The table below lists the change in volume per atom and distance to the site's neighbours of 7 point defects in crystals that contain antimony, all calculated with SevenNet-l3i5 in SevenNet.

```json
[
  {"crystal": "Al2Ga4SbAs5", "crystal structure": "P3m1", "defect": "Ge-doped, cell of 36 atoms", "change in volume (%)": 0.4, "mean distance to neighbours (Å)": 2.484},
  {"crystal": "Al3In2SbAs4", "crystal structure": "R3m", "defect": "Se-doped, cell of 30 atoms", "change in volume (%)": 0.1, "mean distance to neighbours (Å)": 2.624},
  {"crystal": "In4SbAs3", "crystal structure": "P-43m", "defect": "6.25% Cd", "change in volume (%)": -0.4, "mean distance to neighbours (Å)": 2.703},
  {"crystal": "Mn2Pt2SnSb", "crystal structure": "R3m", "defect": "25% Cr", "change in volume (%)": 0.3, "mean distance to neighbours (Å)": 2.720},
  {"crystal": "GaInSbAs", "crystal structure": "P3m1", "defect": "Hg-doped, cell of 36 atoms", "change in volume (%)": 1.0, "mean distance to neighbours (Å)": 2.757},
  {"crystal": "GaIn2Sb3", "crystal structure": "Pm", "defect": "25% Pb", "change in volume (%)": 2.9, "mean distance to neighbours (Å)": 2.987},
  {"crystal": "ZrTiAl2Sb2", "crystal structure": "F222", "defect": "12.5% As", "change in volume (%)": -1.6, "mean distance to neighbours (Å)": 3.149}
]
```

Of all the crystals in the table, GaIn2Sb3 with 25% Pb has the largest change in volume per atom, 2.9 %, and ZrTiAl2Sb2 with 12.5% As the smallest, -1.6 %. No clear connection between the distance to the site's neighbours and the change in volume per atom can be read from these values.